In this section we compare 17 crystals that contain calcium. With MS2 in VASP 6.6.1, we calculate their band gaps, which the table lists. We first relax all structures with PBEsol and then carry out the calculations on them. We do not calculate the mean atomic mass. We take it from the formula of each crystal.

```
crystal      structure  mean atomic mass (u)  band gap (eV)
Ca2MgHgI2N2       Cmm2                  73.4          1.102
Ca4BiSbO          I4mm                  72.4          1.034
Ca3BiN           Pm-3m                  68.6          0.433
CaNi2Ge2        I4/mmm                  60.5          0.000
CaCu5           P6/mmm                  59.6          0.000
Sr2Ca2SiGe      Pmn2_1                  59.4          0.602
Ca2NbBiO6         Pmm2                  47.8          1.600
Ca4SbPO           I4mm                  47.0          1.444
Ca6P2TeC        P4/mmm                  44.2          0.174
CaNi2P2         I4/mmm                  43.9          0.000
CaNi2Si2        I4/mmm                  42.7          0.000
Ca2PdCl2O2      I4/mmm                  41.4          0.000
SrCaNF             R3m                  40.2          2.023
BaCaTi2O6          R3m                  36.9          2.639
Ca2CrCl2O2      I4/mmm                  33.6          1.588
CaTaB4C4          P4/m                  31.2          0.000
CaTiB4C4          P4/m                  17.9          0.000
```

We find no clear connection between the mean atomic mass and the band gap of these crystals. The 6 crystals that contain oxygen have a mean band gap of 1.384 eV, while the others average 0.394 eV.